The table lists Young's modulus and bulk modulus for 10 crystals of space group Cmm2. All values were calculated with PET-OMat-S in UPET. Not all of these crystals may be possible to make. The calculations do not settle this, and some exist only on paper.

```
crystal,Young's modulus (GPa),bulk modulus (GPa)
TaAg3Te2S2,28.58,21.0
Mg3Be3Cd2S8,72.90,65.4
NaSc3HgSb2As2,29.33,40.1
VIr2RuO8,263.26,232.5
Zn3CdTeSe2S,60.61,51.3
TiTa2NbO8,233.59,230.0
NbCu3Te2S2,48.00,65.5
Hf2NbAlO8,262.00,198.1
Ni5Ir3,283.40,243.1
Mg3Zn3Cd2S8,60.81,58.9
```

- Compare the two ends. Ni5Ir3 shows the highest Young's modulus, 283.40 GPa. TaAg3Te2S2 shows the lowest Young's modulus, 28.58 GPa.
- As a rule, a higher Young's modulus goes with a higher bulk modulus. Some crystals may not follow it.
- One exception is Mg3Zn3Cd2S8 compared with NbCu3Te2S2. The Young's modulus of Mg3Zn3Cd2S8 is higher (60.81 GPa against 48.00 GPa). Its bulk modulus, 58.9 GPa, is still lower than the 65.5 GPa of NbCu3Te2S2.
- A mean Young's modulus of 252.95 GPa holds for the 3 crystals that contain oxygen. The remaining crystals average 83.38 GPa.